### Density, Poisson's ratio, shear modulus and longitudinal speed of sound of crystals of space group P-4m2

For this report, 12 crystals of space group P-4m2 were studied. Their density, Poisson's ratio, shear modulus and longitudinal speed of sound, as calculated with SevenNet-0 in SevenNet, are shown in the table.

| crystal | density (g/cm³) | Poisson's ratio | shear modulus (GPa) | longitudinal speed of sound (km/s) |
|---|---|---|---|---|
| VAl2Mo5 | 7.99 | 0.3383 | 79.05 | 6.362 |
| NbCo3Rh3W | 11.74 | 0.3909 | 49.82 | 4.868 |
| Nb6CoRh | 8.81 | 0.3891 | 48.24 | 5.492 |
| MgBe8CdCu2 | 4.50 | 0.3431 | 41.89 | 6.244 |
| Si3Ge | 3.08 | 0.2874 | 40.63 | 6.645 |
| Nb5VPt2 | 10.97 | 0.4075 | 39.11 | 4.778 |
| AlInP2 | 3.61 | 0.3100 | 30.94 | 5.582 |
| Ga2AsP | 4.60 | 0.3094 | 29.72 | 4.839 |
| GaIn2Cu3Se6 | 5.45 | 0.3585 | 16.20 | 3.671 |
| Ni2CuAg3Sn2 | 9.51 | 0.4323 | 14.59 | 3.586 |
| MgCdTe2 | 4.60 | 0.3641 | 10.93 | 3.335 |
| CuBiTe2 | 6.37 | 0.4462 | 4.45 | 2.682 |

When the crystals are compared, those with a higher longitudinal speed of sound usually also show a higher shear modulus, though there may be exceptions. An exception is Si3Ge: its longitudinal speed of sound is higher than that of NbCo3Rh3W (6.645 km/s against 4.868 km/s), yet its shear modulus is lower (40.63 GPa against 49.82 GPa). With 6.362 km/s and 6.244 km/s, VAl2Mo5 and MgBe8CdCu2 are very close in longitudinal speed of sound. Their shear modulus, however, is 79.05 GPa for VAl2Mo5 and 41.89 GPa for MgBe8CdCu2.